Crystals of space group Pmm2 that contain phosphorus: lattice parameter a and Poisson's ratio

This table gives the lattice parameter a and Poisson's ratio of 13 crystals of space group Pmm2 that contain phosphorus. The figures were calculated, using SevenNet-l3i5 within SevenNet.

| crystal | a (Å) | Poisson's ratio |
|---|---|---|
| In3Sb2P | 4.5123 | 0.3211 |
| TaWMo2P4 | 3.2635 | 0.3194 |
| TaWMo2As2P2 | 3.2905 | 0.3164 |
| Al2In2Sb3P | 4.3550 | 0.3147 |
| In6Sb3AsP2 | 4.4614 | 0.3111 |
| TaNb3As2P2 | 3.4050 | 0.3030 |
| Al4As3P | 4.0059 | 0.3003 |
| In3SbAsP | 4.4076 | 0.2977 |
| In6As4PN | 4.2156 | 0.2959 |
| Al4SbAsP2 | 4.0411 | 0.2941 |
| In4SbAsP2 | 4.3580 | 0.2868 |
| Ga4SbAsP2 | 4.0515 | 0.2844 |
| Al3BAs2P2 | 3.6898 | 0.2645 |

The lattice parameter a and the Poisson's ratio show no obvious connection across these crystals. The 10 crystals that contain arsenic have a mean Poisson's ratio of 0.2954, the others a mean of 0.3184.